The table below lists the density, elastic constant C12 and volume per atom of 20 crystals of space group P6_3/mmc, as calculated with PET-OMat-S in UPET.

```
crystal,density (g/cm³),C12 (GPa),volume per atom (Å³)
Ba3NaP,2.8,7,55.125
CaLi2,1.1,12,27.663
Li3As,2.5,19,16.075
Li3P,1.5,22,14.609
BaPtS3,5.8,31,24.467
Ac3Si,8.6,41,34.248
Li2Pt,8.4,52,13.740
La2Ge,6.8,52,28.402
Al,2.7,57,16.445
NaLiS2,2.0,61,19.792
GaGeN2,5.7,71,12.322
Zr2VC,6.3,97,16.293
Nb2BP,6.6,105,14.322
ScTaC2,8.8,110,11.830
Nb2Co3Ru,9.6,138,13.377
Zr2NbC,6.9,163,17.388
MgCrN2,5.0,169,8.623
CrCoSi,6.8,181,11.377
WN,15.9,262,10.300
MgAgN,5.5,418,14.624
```

Of the crystals in the table, MgAgN has the highest elastic constant C12, at 418 GPa, and Ba3NaP the lowest elastic constant C12, at 7 GPa. The two properties tend to move in opposite directions: where the elastic constant C12 is higher, the volume per atom is usually smaller. One exception is Zr2NbC compared with Li2Pt. Although the elastic constant C12 of Zr2NbC is higher, at 163 GPa against 52 GPa, its volume per atom of 17.388 Å³ is larger than the 13.740 Å³ of Li2Pt. Averaged over the 4 crystals that contain nitrogen, the elastic constant C12 is 230 GPa. For the rest of the table the mean is 72 GPa.